## Computed surface energy and density of states near the Fermi level of films with (111) faces

The table below lists the surface energy and density of states near the Fermi level of 10 films with (111) faces, all calculated with PBE in GPAW.

```
crystal       crystal structure    film  surface energy (J/m²)  DOS within 0.2 eV of the Fermi level (states/eV per atom)
Ta(111)                     bcc  10.5 Å                   2.74                                                        1.2
Nb(111)                     bcc   4.8 Å                   2.39                                                        0.9
Ru(111)                     fcc   6.6 Å                   2.24                                                        1.0
Ni3Si(111)           Cu3Au type  10.1 Å                   1.91                                                        1.0
Be2B(111)          antifluorite  13.2 Å                   1.90                                                        0.4
FeSi2(111)             fluorite  15.6 Å                   1.36                                                        0.9
YB6(111)                  Pm-3m   9.5 Å                   1.32                                                        0.1
Sr2CoH6(111)              Fm-3m  12.9 Å                   0.49                                                        0.2
K(111)                      bcc  16.8 Å                   0.13                                                        0.9
TeS3(111)                 Im-3m   8.0 Å                   0.03                                                        0.7
```

The density of states near the Fermi level ranges from 0.1 states/eV per atom for YB6(111) up to 1.2 states/eV per atom for Ta(111). The density of states near the Fermi level and the surface energy go roughly together in this table, in that a higher density of states near the Fermi level usually comes with a higher surface energy. One exception is K(111) against Be2B(111): K(111) has the higher density of states near the Fermi level (0.9 states/eV per atom against 0.4 states/eV per atom), yet its surface energy is lower, at 0.13 J/m² compared with 1.90 J/m².